This file covers 14 crystals of three elements. Their maximum zone-centre phonon frequency without LO shift and shear modulus are results of calculations with PET-OMat-S in UPET, not measured values.

| crystal | max. phonon at Γ, no LO shift (cm⁻¹) | shear modulus (GPa) |
|---|---|---|
| Al4CdPt (R-3m) | 279.5 | 26 |
| Li3BiO4 (I-42m) | 575.2 | 30 |
| ZnCoF4 (Cmmm) | 483.7 | 34 |
| Fe6PdPt (P4/mmm) | 267.9 | 36 |
| Ni3Cu3Sb2 (Pmm2) | 227.9 | 38 |
| TiNbMo2 (Cmmm) | 222.3 | 41 |
| CrPt3Si4 (R3) | 353.6 | 46 |
| PtIr3Ge4 (Pm) | 256.1 | 69 |
| CoPtSi2 (Pm) | 425.0 | 83 |
| NbVP2 (Imm2) | 381.7 | 105 |
| ReMoO6 (P4/mbm) | 1009.4 | 115 |
| Mn2CoNi (Pmmm) | 289.8 | 117 |
| Pt6WMo2 (C2/m) | 217.6 | 122 |
| Ta5Al2C3 (R-3m) | 650.4 | 125 |

The shear modulus does not follow the maximum zone-centre phonon frequency without LO shift in any evident way within this set. Within the table, the maximum zone-centre phonon frequency without LO shift is highest for ReMoO6, at 1009.4 cm⁻¹, and lowest for Pt6WMo2, at 217.6 cm⁻¹.